With r2SCAN in GPAW 26.7.0, the formation energies were calculated for 8 crystals of two elements, and the table collects the results. The mean atomic mass is not a result of the calculations but follows from the formula.

| crystal | structure | mean atomic mass (u) | formation energy (eV/atom) |
|---|---|---|---|
| Hf3Pt | Pm-3n | 182.6 | −0.5469 |
| InI | Cmcm | 120.9 | −0.6654 |
| CaPt | P2_13 | 117.6 | −0.7497 |
| Ge5Sn7 | Cm | 99.5 | 0.2376 |
| HfTi3 | P6_3/mmc | 80.5 | 0.0179 |
| WO3 | P2_1/c | 58.0 | −2.3289 |
| TiCo2 | cubic Laves | 55.2 | −0.1469 |
| Sc3Al | P6_3/mmc | 40.5 | −0.3023 |

In this table, the mean atomic mass and the formation energy show no clear connection.